**Crystals that contain antimony: calculated minimum direct gaps**

Using PBEsol in ABINIT, we computed the minimum direct gaps of 7 crystals that contain antimony. The table summarizes what came out. Do not count the mean atomic mass among the computed results. It is fixed by the formula.

```
crystal	minimum direct gap (eV)	mean atomic mass (u)
Al3GaSb4 (P3m1)	0.4	79.71
Al2GaInSbAs3 (Amm2)	0.4	73.13
AlGa2SbAs2 (Cm)	0.5	73.01
TaSbO4 (Cmmm)	0.9	61.12
B2SbAs (R3m)	1.4	54.58
Li3Sb (P6_3/mmc)	1.8	35.65
SrCaGaSbO6 (I-4)	1.9	41.52
```

The mean minimum direct gap is 0.4 eV among the 3 crystals that contain aluminium and 1.5 eV among those that do not. The table shows an inverse tendency between mean atomic mass and minimum direct gap. A higher mean atomic mass mostly comes with a smaller minimum direct gap. SrCaGaSbO6 and Li3Sb go against this tendency. The mean atomic mass of SrCaGaSbO6 (41.52 u) is higher than that of Li3Sb (35.65 u), yet its minimum direct gap (1.9 eV) is larger than the minimum direct gap of Li3Sb (1.8 eV).